For 8 crystals of space group P6_3mc, the table lists the elastic constant C44 and lattice parameter a as computed with PET-OMAD-S+D3(BJ). I ran all calculations in UPET.

\begin{tabular}{lrr}
\hline
crystal & C44 (GPa) & a (Å) \\
\hline
Mg3TeSe2 & 10.81 & 4.281 \\
NaCdP & 8.24 & 4.273 \\
Zn3TeSe2 & 20.38 & 4.034 \\
MgZnSe2 & 14.38 & 4.033 \\
Al2SeS & 12.77 & 3.599 \\
HfSiC2 & 36.09 & 3.312 \\
SiSnC2 & 80.75 & 3.295 \\
TiSiC2 & 49.69 & 3.180 \\
\hline
\end{tabular}

SiSnC2 shows the highest elastic constant C44 in the table, 80.75 GPa, while NaCdP shows the lowest, 8.24 GPa. Across the table, the elastic constant C44 and the lattice parameter a broadly move in opposite directions. An exception is found for Zn3TeSe2 and Al2SeS: the elastic constant C44 of Zn3TeSe2 is higher (20.38 GPa against 12.77 GPa), yet its lattice parameter a is larger (4.034 Å against 3.599 Å).